For 10 crystals that contain tin, the elastic constant C13, minimum direct gap and elastic constant C44 were calculated with LDA, using SIESTA, and the results are collected in the following table.

```
crystal	C13 (GPa)	minimum direct gap (eV)	C44 (GPa)
Si6GeSn (R3m)	40	0.19	49
Ba2ZrSnO6 (P4/mmm)	84	2.45	94
Zn2SiSnP4 (I-4)	67	1.43	63
PtSnS4 (P-3m1)	37	1.04	25
BaSnO2 (P4mm)	59	1.01	45
SiSn (P6_3mc)	29	0.36	34
SnPbO2 (P4mm)	23	1.57	24
HfSnS4 (P-3m1)	12	1.40	12
ZnSnO3 (R32)	126	1.27	60
SnPbTe2 (R-3m)	38	0.28	53
```

The highest elastic constant C13 is found for ZnSnO3 and the lowest for HfSnS4. As the elastic constant C13 increases, the elastic constant C44 mostly increases too. An exception is BaSnO2. Its elastic constant C13 of 59 GPa exceeds the 38 GPa of SnPbTe2, but its elastic constant C44, 45 GPa, is lower than that of SnPbTe2, 53 GPa.